**Distance to the site's neighbours and change in volume per atom of point defects in crystals that contain potassium**

The distance to the site's neighbours and change in volume per atom of 9 point defects in crystals that contain potassium were calculated with GPAW 26.7.0 at the PBEsol level and are collected in the table.

```json
[
  {"crystal": "K2PtC2", "crystal structure": "P-3m1", "defect": "25% B", "mean distance to neighbours (Å)": 1.4172, "change in volume (%)": 4.82},
  {"crystal": "KAlGeO4", "crystal structure": "P31c", "defect": "25% Si", "mean distance to neighbours (Å)": 1.6467, "change in volume (%)": -0.88},
  {"crystal": "KMnF3", "crystal structure": "cubic perovskite", "defect": "Al-doped, cell of 40 atoms", "mean distance to neighbours (Å)": 1.8450, "change in volume (%)": -0.82},
  {"crystal": "K2NbBiO6", "crystal structure": "Fm-3m", "defect": "W-doped, cell of 40 atoms", "mean distance to neighbours (Å)": 1.9590, "change in volume (%)": 0.70},
  {"crystal": "RbKTiCl6", "crystal structure": "F-43m", "defect": "Sn-doped, cell of 36 atoms", "mean distance to neighbours (Å)": 2.4395, "change in volume (%)": 1.67},
  {"crystal": "K5AuAs2", "crystal structure": "P6_3/mmc", "defect": "Se-doped, cell of 32 atoms", "mean distance to neighbours (Å)": 2.5695, "change in volume (%)": 1.07},
  {"crystal": "K2SnAs2S6", "crystal structure": "P-3", "defect": "16.7% Cl", "mean distance to neighbours (Å)": 2.8220, "change in volume (%)": 6.14},
  {"crystal": "K2MnS2", "crystal structure": "Ibam", "defect": "25% Ba", "mean distance to neighbours (Å)": 3.3622, "change in volume (%)": -2.28},
  {"crystal": "KBi2", "crystal structure": "cubic Laves", "defect": "Cs-doped, cell of 24 atoms", "mean distance to neighbours (Å)": 3.9690, "change in volume (%)": 0.86}
]
```

The values give no clear sign that distance to the site's neighbours and change in volume per atom are connected in this set. K2SnAs2S6 with 16.7% Cl has the largest change in volume per atom in the table (6.14 %), and K2MnS2 with 25% Ba the smallest change in volume per atom (-2.28 %).